### Crystals of space group Amm2, calculated Fermi velocity, volume per atom and density

Below are Fermi velocity, volume per atom and density for 6 crystals of space group Amm2. These are calculated values, obtained with PBE in CP2K 2026.2. The mean atomic mass is not a calculated result. It follows from the formula.

| crystal | mean atomic mass (u) | mean Fermi velocity (×10⁵ m/s) | volume per atom (Å³) | density (g/cm³) |
|---|---|---|---|---|
| Ca2CuGe | 54.1 | 3.698 | 25.44 | 3.530 |
| Hf2NiCu | 119.8 | 2.175 | 16.74 | 11.886 |
| TaNbB2 | 73.9 | 5.788 | 11.43 | 10.736 |
| TaCrH | 78.0 | 3.728 | 10.71 | 12.087 |
| Ca2AuGe | 87.4 | 3.892 | 25.73 | 5.643 |
| YNiC2 | 42.9 | 3.536 | 12.27 | 5.809 |

Ca2AuGe has the largest volume per atom in the table, at 25.73 Å³. TaCrH has the smallest, at 10.71 Å³. In most cases, the crystal with the larger volume per atom has the lower density.

Compare Hf2NiCu with TaNbB2. The volume per atom is 16.74 Å³ for Hf2NiCu and 11.43 Å³ for TaNbB2. The density is 11.886 g/cm³ for Hf2NiCu and 10.736 g/cm³ for TaNbB2, so Hf2NiCu has the higher density despite its larger volume per atom. Heavier atoms make Hf2NiCu the denser of the two. Its mean atomic mass is 119.8 u, while that of TaNbB2 is 73.9 u. This more than makes up for the larger volume per atom of Hf2NiCu.

With PBE, volumes tend to be slightly too large. This makes the densities slightly too low.